## Mean nearest-neighbour distance and surface energy of films with (110) faces

For 10 films with (110) faces I give here the mean nearest-neighbour distance and surface energy. The values come from my own calculations with PET-MAD-S 1.6, run in UPET.

| crystal | crystal structure | film | mean nearest-neighbour distance (Å) | surface energy (J/m²) |
|---|---|---|---|---|
| Ra(110) | bcc | 7.2 Å | 4.6138 | 0.25 |
| PbTe(110) | rock salt | 7.0 Å | 3.1794 | 0.52 |
| Sn(110) | I4_1/amd | 4.2 Å | 2.8894 | 0.47 |
| LiCdAg2(110) | P4/mmm | 4.5 Å | 2.8036 | 0.70 |
| W(110) | bcc | 13.4 Å | 2.6956 | 3.51 |
| InAs(110) | zinc blende | 8.6 Å | 2.6205 | 0.56 |
| AlRu(110) | CsCl type | 8.4 Å | 2.5573 | 2.43 |
| W2Mo(110) | Cmme | 3.8 Å | 2.4618 | 3.47 |
| WMoSi4(110) | Cmme | 7.9 Å | 2.4544 | 2.52 |
| NbC(110) | zinc blende | 8.6 Å | 2.0438 | 2.28 |

I see a general tendency for the surface energy to be lower in crystals whose mean nearest-neighbour distance is larger. W(110) has a larger mean nearest-neighbour distance than NbC(110) (2.6956 Å against 2.0438 Å), yet its surface energy is higher: 3.51 J/m² against 2.28 J/m². The highest surface energy in the table belongs to W(110) (3.51 J/m²), the lowest to Ra(110) (0.25 J/m²).